**Point defects in crystals that contain boron and their density of states near the Fermi level and distance to the site's neighbours**

The following table gives the density of states near the Fermi level and distance to the site's neighbours of 9 point defects in crystals that contain boron, as calculated with PBEsol in the unnamed plane-wave code.

| crystal | crystal structure | defect | DOS within 0.4 eV of the Fermi level (states/eV per atom) | mean distance to neighbours (Å) |
|---|---|---|---|---|
| MnB2 | P6/mmm | Cd-doped, cell of 24 atoms | 0.34 | 2.38 |
| ThReB4 | Cmmm | W-doped, cell of 24 atoms | 0.32 | 2.42 |
| YB4 | P4/mbm | La-doped, cell of 40 atoms | 0.12 | 2.83 |
| Ru2B3 | P6_3/mmc | Al-doped, cell of 40 atoms | 0.24 | 2.32 |
| ThRu2B2 | Fddd | 25% Fe | 0.41 | 1.99 |
| CoMo3B3 | Cmcm | Pd-doped, cell of 42 atoms | 0.45 | 2.14 |
| CaB3C3 | R3m | Y-doped, cell of 28 atoms | 0.28 | 2.73 |
| B13C2 | R-3m | 7.69% N | 0.07 | 1.80 |
| Co2B | I4/mcm | Zn-doped, cell of 24 atoms | 1.00 | 2.47 |

The distance to the site's neighbours was largest for La-doped YB4, at 2.83 Å, and smallest for B13C2 with 7.69% N, at 1.80 Å. Within this set of crystals, the distance to the site's neighbours and the density of states near the Fermi level showed no clear connection.